Table of minimum optical phonon frequency and mean nearest-neighbour distance for crystals that contain copper

The following table contains calculated values: the minimum optical phonon frequency and mean nearest-neighbour distance of 6 crystals that contain copper, obtained with r2SCAN in VASP.

| crystal | structure | min. optical phonon at Γ (cm⁻¹) | mean nearest-neighbour distance (Å) |
|---|---|---|---|
| ScCuSe2 | I-42d | 48.30 | 2.4752 |
| In2Cu | antifluorite | 122.55 | 2.7269 |
| CuAgPdSb | F-43m | 95.16 | 2.7948 |
| InCu3 | Cu3Au type | 110.55 | 2.6964 |
| AlGa2Cu3O6 | C2/m | 89.85 | 1.8849 |
| Cu2HgSiSe4 | I-42m | 35.16 | 2.3817 |

Of the crystals listed, CuAgPdSb has the largest mean nearest-neighbour distance, 2.7948 Å, and AlGa2Cu3O6 the smallest, 1.8849 Å. A tendency can be seen in the table: a larger mean nearest-neighbour distance mostly comes with a higher minimum optical phonon frequency. An exception is ScCuSe2. Its mean nearest-neighbour distance of 2.4752 Å exceeds the 1.8849 Å of AlGa2Cu3O6, but its minimum optical phonon frequency, 48.30 cm⁻¹, is lower than that of AlGa2Cu3O6, 89.85 cm⁻¹.